This table summarizes density and estimated Vickers hardness of 13 crystals that contain phosphorus, as computed at the MACE-MPA-0+D3(BJ) level with MACE 0.3.16.

| crystal | structure | density (g/cm³) | estimated Vickers hardness (GPa) |
|---|---|---|---|
| GaAlP2 | P3m1 | 3.24 | 6 |
| GaAlP2 | Pmn2_1 | 3.24 | 6 |
| Al2GaInP4 | P-4m2 | 3.49 | 6 |
| Al4Ga2As3P3 | Pm | 3.65 | 6 |
| Al3Ga2InAs4P2 | P1 | 4.24 | 6 |
| Al4Ga2SbAs3P2 | P1 | 4.01 | 6 |
| AlIn5P2N4 | Cm | 5.78 | 5 |
| Al3In2As4P | Imm2 | 4.38 | 4 |
| Al3In3Sb3As2P | Cm | 4.86 | 3 |
| Al2GaIn5Sb2P6 | Pm | 4.60 | 3 |
| In5SbAs2P2 | Imm2 | 5.28 | 3 |
| In4SbAs2P | P3m1 | 5.38 | 3 |
| In2SbP | P-4m2 | 5.27 | 3 |

Where the density is higher, the estimated Vickers hardness is usually lower. An exception is AlIn5P2N4, whose density of 5.78 g/cm³ exceeds that of Al3In3Sb3As2P (4.86 g/cm³), yet whose estimated Vickers hardness (5 GPa) is higher than that of Al3In3Sb3As2P (3 GPa). A mean density of 3.78 g/cm³ is found for the 7 crystals that contain gallium. The remaining crystals average 5.16 g/cm³.